**Calculated values: band gaps of crystals that contain phosphorus**

We calculated the band gaps of 9 crystals that contain phosphorus with G0W0@PBE in ABINIT. The table collects the results. Before the calculations, each structure was relaxed with PBE. Mean atomic masses are obtained from the formulas alone and are not results of the calculations.

```
crystal   structure  band gap (eV)  mean atomic mass (u)
AlPO4           I-4            8.7                 20.33
Li3LaSbP       P3m1            0.6                 52.08
Ga2AsP         P3m1            1.2                 61.34
Al2GaP3        P3m1            2.2                 36.10
Al3AsP2        P3m1            2.0                 36.30
GaAlP2        P-4m2            2.3                 39.66
AlInP2         P3m1            2.1                 50.94
Li3LaBiP       P3m1            0.4                 66.61
Li3LaAsP       P3m1            0.8                 44.27
```

In the table, the largest band gap belongs to AlPO4 (8.7 eV) and the smallest band gap to Li3LaBiP (0.4 eV). In general, the mean atomic mass is lower for crystals whose band gap is larger. Against this tendency, Ga2AsP has a larger band gap than Li3LaSbP (1.2 eV and 0.6 eV) and still a higher mean atomic mass (61.34 u and 52.08 u).